# A table of maximum zone-centre phonon frequency without LO shift and mean nearest-neighbour distance for crystals that contain nickel

For 15 crystals that contain nickel I computed the maximum zone-centre phonon frequency without LO shift and mean nearest-neighbour distance with PET-OMat-S in UPET 0.3.1. The table gives the results.

| crystal | max. phonon at Γ, no LO shift (cm⁻¹) | mean nearest-neighbour distance (Å) |
|---|---|---|
| Cr2Fe2Ni (Fmm2) | 312.7 | 2.44 |
| Zn2NiAuGe2 (R3m) | 249.5 | 2.45 |
| CoNi6PtSi8 (Pm) | 432.1 | 2.30 |
| Al6Co2Ni (P-3m1) | 311.2 | 2.44 |
| V8Co3Ni (Pm-3m) | 277.1 | 2.40 |
| Ni2Pd2Si3Sn (Pm) | 362.6 | 2.37 |
| In5Ni3Sn3Sb (Amm2) | 203.4 | 2.70 |
| MnFeNi3Cu3 (P-4m2) | 266.9 | 2.53 |
| Ba2LaNi3O7 (Pmmm) | 582.9 | 2.15 |
| NiRu (CsCl type) | 219.7 | 2.52 |
| ZrNiGe2 (Immm) | 291.0 | 2.47 |
| TiNi4W (C2/m) | 272.0 | 2.55 |
| KNaNiF4 (I4mm) | 459.0 | 2.14 |
| Zn4Ni3Pt (R3) | 254.4 | 2.46 |
| NiPtRu3Si5 (P4mm) | 454.5 | 2.52 |

Of all entries, In5Ni3Sn3Sb shows the largest mean nearest-neighbour distance, at 2.70 Å, while the smallest mean nearest-neighbour distance belongs to KNaNiF4, at 2.14 Å. The maximum zone-centre phonon frequency without LO shift and the mean nearest-neighbour distance tend to run against each other: a higher maximum zone-centre phonon frequency without LO shift mostly comes with a smaller mean nearest-neighbour distance. One exception is NiPtRu3Si5: its maximum zone-centre phonon frequency without LO shift is higher than that of V8Co3Ni (454.5 cm⁻¹ against 277.1 cm⁻¹), yet its mean nearest-neighbour distance is larger (2.52 Å against 2.40 Å).